Here we summarize PBEsol+DMFT calculations in w2dynamics 1.1.5 on the bands of Quantum ESPRESSO 7.5 of the maximum instantaneous d-shell moment, Sommerfeld coefficient, maximum lasting d-shell moment and quasiparticle mass enhancement for 9 crystals that contain nitrogen. Structure relaxation had been done separately, with PBEsol. DMFT describes the paramagnet at 600 K.

```
crystal	structure	max. instantaneous moment of a d shell (μB)	Sommerfeld coefficient γ (mJ/(K²·mol of atoms))	max. lasting moment of a d shell (μB)	mass enhancement
TaNbVN3	Amm2	1.673	0.2	0.072	1.158
Ta3V2N5	P-6m2	1.676	0.2	0.052	1.183
MoN	P6_3mc	1.652	0.9	0.096	1.116
CoCN2	P6_3/mmc	1.327	1.1	0.288	1.589
Ta3MoN2	P3m1	1.770	1.3	0.138	1.058
WMoN2	P3m1	1.750	1.5	0.123	1.070
Mn8N	Fm-3m	2.454	3.7	1.208	1.939
Sr3MnN3	P6_3/m	2.209	6.1	1.569	2.797
Fe3N	P-6m2	2.238	7.7	1.386	2.295
```

Of all the crystals listed, Mn8N has the largest maximum instantaneous d-shell moment (2.454 μB) and CoCN2 the smallest (1.327 μB). Crystals with a larger Sommerfeld coefficient mostly have a larger maximum instantaneous d-shell moment as well, though the trend is not strict. Compare CoCN2 and Ta3V2N5. The Sommerfeld coefficient is larger for CoCN2 (1.1 mJ/(K²·mol of atoms) against 0.2 mJ/(K²·mol of atoms)), but the maximum instantaneous d-shell moment of CoCN2 is smaller (1.327 μB against 1.676 μB), contrary to the trend.